### Crystals of two elements: density of states near the Fermi level, Fermi velocity, density and volume per atom

Below are the density of states near the Fermi level, Fermi velocity, density and volume per atom of 7 crystals of two elements. Each value comes from an rSCAN calculation carried out in GPAW.

\begin{tabular}{lrrrrr}
\hline
crystal & structure & DOS within 0.2 eV of the Fermi level (states/eV per atom) & mean Fermi velocity (×10⁵ m/s) & density (g/cm³) & volume per atom (Å³) \\
\hline
TaCu2 & P6/mmm & 0.316 & 5.439 & 12.599 & 13.533 \\
NiO & CsCl type & 1.010 & 2.068 & 7.154 & 8.668 \\
NbC & rock salt & 0.351 & 8.480 & 7.818 & 11.143 \\
MoP & WC type & 0.381 & 6.284 & 7.315 & 14.407 \\
HfC2 & P6/mmm & 0.259 & 9.365 & 11.662 & 9.612 \\
ZrOs & CsCl type & 0.176 & 9.627 & 13.383 & 17.461 \\
WP & WC type & 0.372 & 6.927 & 12.335 & 14.459 \\
\hline
\end{tabular}

Crystals with a larger volume per atom tend to have a higher density as well. Not every pair fits, however. Compared with HfC2, MoP has the larger volume per atom, 14.407 Å³ against 9.612 Å³, and still its density of 7.315 g/cm³ is lower than the 11.662 g/cm³ of HfC2.

The density of a crystal is its mean atomic mass divided by its volume per atom. With the mass in u and the volume in Å³, multiplying this ratio by 1.6605 gives the density in g/cm³. The largest volume per atom belongs to ZrOs (17.461 Å³) and the smallest to NiO (8.668 Å³). The comparison of MoP with WP shows that a similar volume per atom (14.407 Å³ and 14.459 Å³) does not imply a similar density (7.315 g/cm³ and 12.335 g/cm³).